We calculated minimum direct gaps for 8 crystals that contain iron with LDA (VWN), using FLEUR MaX-R8.1, and put the results in the table below. The geometries come from an earlier relaxation with PBEsol. The mean atomic mass follows directly from the chemical formula, so no calculation was needed for it.

```
crystal,mean atomic mass (u),minimum direct gap (eV)
Mg2FeH6 (Fm-3m),12,1.737
FeS2 (Pnnm),40,1.199
VFeSb (half-Heusler),76,0.944
FeSe2 (Pnnm),71,0.857
FePI (Pmn2_1),71,0.760
FeAsI (Pmn2_1),86,0.581
FeAs2 (Pnnm),69,0.449
FeSbI (Pmn2_1),102,0.389
```

Mean atomic mass and minimum direct gap mostly pull in opposite directions in this table. One exception is VFeSb against FeAs2: VFeSb has the higher mean atomic mass (76 u versus 69 u), but its minimum direct gap is larger, 0.944 eV versus 0.449 eV. Take the 3 crystals that contain iodine: mean minimum direct gap 0.577 eV. The others: mean minimum direct gap 1.037 eV. Minimum direct gap decreases step by step as one element moves down its group: FePI 0.760 eV, FeAsI 0.581 eV, FeSbI 0.389 eV.